**Computed band gap and effective hole mass for crystals that contain sulfur**

We calculated the band gap and effective hole mass of 13 crystals that contain sulfur with r2SCAN+rVV10, using VASP 6.6.1, and the results are given below. All structures had first been relaxed with r2SCAN+D3(BJ).

| crystal | band gap (eV) | hole mass (mₑ) |
|---|---|---|
| Hf4TiSnS12 (P-1) | 0.580 | 0.754 |
| VReMo2S8 (Imm2) | 0.627 | 0.828 |
| Mo2Se3S (P-3m1) | 0.654 | 0.996 |
| ZrSeS (C2/m) | 0.732 | 0.452 |
| In6Te2Se3S (Cm) | 0.798 | 0.245 |
| ZrHf3Se3S5 (Pm) | 0.911 | 0.316 |
| W2Mo2Se7S (Pm) | 0.976 | 0.861 |
| LuBiS2O (P4/nmm) | 0.989 | 0.165 |
| In2SeS (Pnma) | 1.058 | 0.286 |
| W2SeS3 (Pm) | 1.125 | 0.689 |
| Pt3SnS8 (C2/m) | 1.169 | 1.096 |
| Ga4SeS3 (Cm) | 1.815 | 0.411 |
| SiS2 (Ibam) | 3.104 | 1.541 |

The effective hole mass and the band gap did not appear to be related in any clear way here. For effective hole mass, the extremes were SiS2 at 1.541 mₑ and LuBiS2O at 0.165 mₑ.